This memo collects calculated density of states near the Fermi level, degree of spin polarisation near the Fermi level and net spin moment per atom for 11 crystals of three elements. The calculations were run with AM05 in SIESTA. The crystal structures had been relaxed with PBEsol before these calculations were run. No calculation was needed for the mean atomic mass, since it follows from the formula.

| crystal | structure | DOS within 0.2 eV of the Fermi level (states/eV per atom) | degree of spin polarisation (%) | mean atomic mass (u) | net moment per atom (μB) |
|---|---|---|---|---|---|
| Sr2VO4 | I4/mmm | 0.320 | 80.1 | 41 | 0.1 |
| V2AlFe3 | P4/mmm | 0.852 | 49.6 | 49 | 0.1 |
| La2FeO4 | I4/mmm | 0.330 | 39.3 | 57 | 0.4 |
| MnFe2Ni3 | P2/m | 1.021 | 23.1 | 57 | 1.4 |
| RuPbO3 | I4/mcm | 0.757 | 23.9 | 71 | 0.2 |
| Fe2Ni3Pd3 | Pm | 1.048 | 64.7 | 76 | 1.0 |
| LaMn2Ge2 | I4/mmm | 0.646 | 20.9 | 79 | 0.8 |
| Co2NiPt | I4/mmm | 1.137 | 68.6 | 93 | 1.1 |
| TaMnGa2 | Cmmm | 0.574 | 8.1 | 94 | 0.7 |
| Co5Ni2Pt3 | P4/mmm | 1.321 | 70.9 | 100 | 1.1 |
| CrAgTe2 | P-3m1 | 0.290 | 61.2 | 104 | 0.8 |

No consistent pattern links the density of states near the Fermi level to the degree of spin polarisation near the Fermi level here.